**Calculated mean nearest-neighbour distance and density of crystals of space group P3m1**

For 14 crystals of space group P3m1, the mean nearest-neighbour distance and density were calculated with PBE, using SIESTA, and the results are collected in the following table. The mean atomic mass is included for reference. It is fixed by the formula and does not come from the calculations.

| crystal | mean nearest-neighbour distance (Å) | density (g/cm³) | mean atomic mass (u) |
|---|---|---|---|
| Ag2AuSn | 2.94 | 11.04 | 132.9 |
| Y2MgAu2Sn | 2.88 | 8.30 | 119.1 |
| PdPtPbSb | 2.79 | 11.72 | 157.6 |
| InCuAuSn | 2.71 | 9.69 | 123.5 |
| Cd4Te2SeS | 2.71 | 5.28 | 102.0 |
| Hg2SeS | 2.63 | 7.37 | 128.1 |
| In3AsP2 | 2.61 | 4.80 | 80.2 |
| Cd6TeSeS4 | 2.58 | 5.03 | 84.1 |
| Al3CuIr | 2.50 | 7.10 | 67.3 |
| Ni2PdPtSi2 | 2.35 | 9.77 | 79.2 |
| Al2GaAs2N | 2.21 | 4.16 | 47.9 |
| Zn2SO | 2.10 | 4.57 | 44.7 |
| TiTa2V5C4 | 2.07 | 8.18 | 59.4 |
| Ga4AsN3 | 2.04 | 5.64 | 49.5 |

Of the crystals listed, Ag2AuSn has the largest mean nearest-neighbour distance (2.94 Å), while Ga4AsN3 has the smallest mean nearest-neighbour distance (2.04 Å). A tendency can be seen in the table: where the mean atomic mass is higher, the mean nearest-neighbour distance is usually larger too. Exceptions do occur. For Hg2SeS, a mean atomic mass of 128.1 u is found together with a mean nearest-neighbour distance of 2.63 Å, and for Y2MgAu2Sn, a mean atomic mass of 119.1 u together with a mean nearest-neighbour distance of 2.88 Å. Thus Hg2SeS has the higher mean atomic mass, but its mean nearest-neighbour distance is smaller. Another case of this kind is found when TiTa2V5C4 is compared with Al2GaAs2N. The higher mean atomic mass belongs to TiTa2V5C4 (59.4 u versus 47.9 u), but a mean nearest-neighbour distance of 2.07 Å is obtained for it, which is smaller than the 2.21 Å of Al2GaAs2N.